Films with (100) faces and their computed ionisation energy and minimum direct gap

Here we gather the calculated ionisation energy and minimum direct gap of 16 films with (100) faces. Every value was obtained with r2SCAN using the unnamed plane-wave code. Before these calculations, the crystal structures had been relaxed with a different method, namely PBEsol.

```
crystal,crystal structure,film,ionisation energy (eV),minimum direct gap (eV)
HfTiO4(100),C2/m,6.0 Å,8.035,4.2
HfSiO4(100),Pmn2_1,4.5 Å,6.716,3.6
TiCdCu2S4(100),I-42m,8.2 Å,6.276,0.8
MgZn4O5(100),I-4,7.2 Å,6.196,1.8
Li3PS4(100),I-42m,5.5 Å,5.941,3.1
Zn5Te2S3(100),C2,8.9 Å,5.632,1.7
Y2O3(100),C2/m,18.2 Å,5.399,4.2
PtSnTe4(100),C2/m,5.5 Å,5.167,0.7
Si2GeC(100),Pmn2_1,6.8 Å,5.052,0.9
AlGaAg2As2I2(100),C2,15.3 Å,5.018,1.1
In5Sb2P3(100),I-4m2,8.7 Å,4.869,0.9
InAgSe2(100),P4/nmm,7.9 Å,4.847,0.4
PaSbAs(100),–,"9 Å, As at the surface",4.435,0.3
HfPtGe2(100),Pmn2_1,3.8 Å,4.291,0.2
Sn2Pb3Te4Se(100),I4mm,6.7 Å,4.289,0.5
Cs2NF(100),Imm2,7.4 Å,4.285,1.0
```

The 4 crystals that contain oxygen have a mean minimum direct gap of 3.5 eV, compared with 1.0 eV for the remaining ones. If we order the crystals by minimum direct gap, we see that those with a larger minimum direct gap mostly also have a higher ionisation energy, though not in every case. Y2O3(100) and TiCdCu2S4(100) run against this tendency. Y2O3(100) has the larger minimum direct gap (4.2 eV against 0.8 eV), while its ionisation energy of 5.399 eV is lower than the 6.276 eV of TiCdCu2S4(100).